Results for crystals of space group C2/m: degree of spin polarisation near the Fermi level, mean nearest-neighbour distance and maximum atomic spin moment

Below are 6 crystals of space group C2/m with their degree of spin polarisation near the Fermi level, mean nearest-neighbour distance and maximum atomic spin moment, as calculated in VASP with PBE.

| crystal | degree of spin polarisation (%) | mean nearest-neighbour distance (Å) | max. spin moment of an atom (μB) |
|---|---|---|---|
| Fe4Ni3 | 55.1 | 2.4378 | 2.60 |
| FeCo3 | 66.0 | 2.4777 | 2.56 |
| CoNi2Pd | 76.2 | 2.5142 | 1.83 |
| TiWSn6 | 7.3 | 2.9565 | 0.45 |
| FeNi3 | 73.5 | 2.4968 | 2.72 |
| Co2Rh | 43.9 | 2.5301 | 1.86 |

On the whole, the maximum atomic spin moment and the mean nearest-neighbour distance move in opposite directions: a larger maximum atomic spin moment tends to come with a smaller mean nearest-neighbour distance. FeNi3 and Fe4Ni3 do not follow this. The maximum atomic spin moment of FeNi3 is larger (2.72 μB versus 2.60 μB), but its mean nearest-neighbour distance of 2.4968 Å is larger than the 2.4378 Å of Fe4Ni3. The largest mean nearest-neighbour distance in the table belongs to TiWSn6 (2.9565 Å), the smallest mean nearest-neighbour distance to Fe4Ni3 (2.4378 Å).